For 7 crystals of space group P2 that contain oxygen, the lattice parameter b, density and lattice parameter a were calculated with PET-MAD-S 1.6 in UPET and are given in the table.

| crystal | b (Å) | density (g/cm³) | a (Å) |
|---|---|---|---|
| SiGeO4 | 4.96 | 3.45 | 5.538 |
| NaAlMo2O8 | 5.71 | 4.72 | 4.646 |
| ZrHfTi2O8 | 5.51 | 5.34 | 5.493 |
| AlCuMo2O8 | 5.59 | 5.54 | 4.528 |
| AlAgMo2O8 | 5.73 | 5.68 | 4.667 |
| AlAuMo2O8 | 5.73 | 6.74 | 4.676 |
| TaNbIn2O8 | 5.79 | 7.26 | 4.841 |

TaNbIn2O8 has the highest density of the table, 7.26 g/cm³, and SiGeO4 the lowest, 3.45 g/cm³. A tendency is seen for the lattice parameter b to be larger in crystals whose density is higher. An exception is ZrHfTi2O8: its density is higher than that of NaAlMo2O8 (5.34 g/cm³ against 4.72 g/cm³), yet its lattice parameter b is smaller (5.51 Å against 5.71 Å). For AlCuMo2O8 5.54 g/cm³, AlAgMo2O8 5.68 g/cm³, AlAuMo2O8 6.74 g/cm³, differing only in one element taken down a group, each step raises the density.